## Crystals that contain vanadium: calculated formation energy and density of states near the Fermi level

The formation energy and density of states near the Fermi level reported here for 14 crystals that contain vanadium are calculated values. I obtained them with PBE, as implemented in Quantum ESPRESSO, and list them in the table.

| crystal | structure | formation energy (eV/atom) | DOS within 0.2 eV of the Fermi level (states/eV per atom) |
|---|---|---|---|
| TiV | Cmmm | 0.12 | 2.07 |
| TiV | WC type | 0.20 | 1.81 |
| V4C | Pm-3m | −0.14 | 1.26 |
| Ta2V3Mo3 | Pmm2 | −0.07 | 1.05 |
| VFeN2 | R-3m | −0.35 | 0.85 |
| Hf2VMoSi4 | Pmmm | −0.25 | 0.82 |
| Ti2V2NiSi3 | Pm | −0.52 | 0.73 |
| VSi | Cmmm | −0.32 | 0.71 |
| Zr2V3N5 | R-3m | −1.21 | 0.71 |
| V3CN2 | P-3m1 | −0.85 | 0.69 |
| Hf2NbVSi4 | Pmmm | −0.33 | 0.56 |
| Ti4VCN4 | R3m | −1.44 | 0.47 |
| VW2Si6 | Fmmm | −0.37 | 0.32 |
| VW2Si6 | C2/m | −0.37 | 0.32 |

Crystals with a higher formation energy tend to have a higher density of states near the Fermi level as well, although the trend is not strict. I find a departure from this tendency in Hf2NbVSi4 and Ti2V2NiSi3. The formation energy is −0.33 eV/atom for Hf2NbVSi4 and −0.52 eV/atom for Ti2V2NiSi3, so it is higher for Hf2NbVSi4, yet the density of states near the Fermi level of Hf2NbVSi4, 0.56 states/eV per atom, is lower than the 0.73 states/eV per atom of Ti2V2NiSi3. I also find the opposite behaviour for VW2Si6 (Fmmm) and Zr2V3N5, where the higher formation energy belongs to VW2Si6 (Fmmm) (−0.37 eV/atom, compared with −1.21 eV/atom for Zr2V3N5) but the density of states near the Fermi level of VW2Si6 (Fmmm), 0.32 states/eV per atom, is lower than the 0.71 states/eV per atom obtained for Zr2V3N5.